## Results for films with (100) faces, work function and density of states near the Fermi level

The table below gives the work function and density of states near the Fermi level of 12 films with (100) faces, all calculated with LDA in GPAW 26.7.0. Before these calculations, the structures were relaxed with PBE, a different method.

| crystal | crystal structure | film | work function (eV) | DOS within 0.2 eV of the Fermi level (states/eV per atom) |
|---|---|---|---|---|
| Pt3W(100) | I4/mmm | 7.8 Å | 5.70 | 0.6 |
| Cu2As(100) | P4/nmm | 9.6 Å | 5.08 | 0.3 |
| Pt2SiGe(100) | Pmn2_1 | 7.3 Å | 5.07 | 0.4 |
| PtGe2(100) | – | 12 Å, Ge at the surface | 4.99 | 0.5 |
| GaNi2As(100) | Pmn2_1 | 6.9 Å | 4.93 | 0.5 |
| NiIrGe2(100) | Pmn2_1 | 3.6 Å | 4.91 | 0.7 |
| NiGe(100) | Pnma | 13.5 Å | 4.88 | 0.5 |
| TiCu2Mo(100) | Pmn2_1 | 8.8 Å | 4.80 | 0.9 |
| GaAu(100) | Pnma | 15.5 Å | 4.65 | 0.3 |
| Al2Cu(100) | I4/mcm | 15.2 Å | 4.56 | 0.4 |
| In2BiAs(100) | – | 10 Å, As at the surface | 4.44 | 0.3 |
| HfW(100) | Cmmm | 6.7 Å | 3.83 | 1.5 |

The work function ranges from 3.83 eV for HfW(100) to 5.70 eV for Pt3W(100). I see no clear link between the density of states near the Fermi level and the work function here. Averaged over the 3 crystals that contain platinum, the work function is 5.25 eV, against 4.68 eV for the rest.